Table of substitution energy and distance to the site's neighbours for bismuth-doped crystals

The table below lists the substitution energy and distance to the site's neighbours of 6 bismuth-doped crystals, all calculated with PBEsol in VASP.

```
crystal    crystal structure                             defect  substitution energy (eV)  mean distance to neighbours (Å)
SnSb2Te4                   –  Bi-doped, sheet, cell of 28 atoms                     0.682                             3.13
MoTe2                      –  Bi-doped, sheet, cell of 36 atoms                     1.453                             2.86
TaNb2Ru2W               P4mm         Bi-doped, cell of 24 atoms                     2.624                             2.82
NbS2                       –  Bi-doped, sheet, cell of 36 atoms                     3.622                             2.65
Zr2Hf2C3N               R-3m         Bi-doped, cell of 32 atoms                     6.853                             2.44
HfTi2CN2               P-3m1         Bi-doped, cell of 24 atoms                     8.179                             2.33
```

The highest substitution energy in the table belongs to Bi-doped HfTi2CN2 (8.179 eV), and the lowest to Bi-doped SnSb2Te4 (0.682 eV). There is no exception here: the crystal that comes first by substitution energy comes last by distance to the site's neighbours, and so on down the list.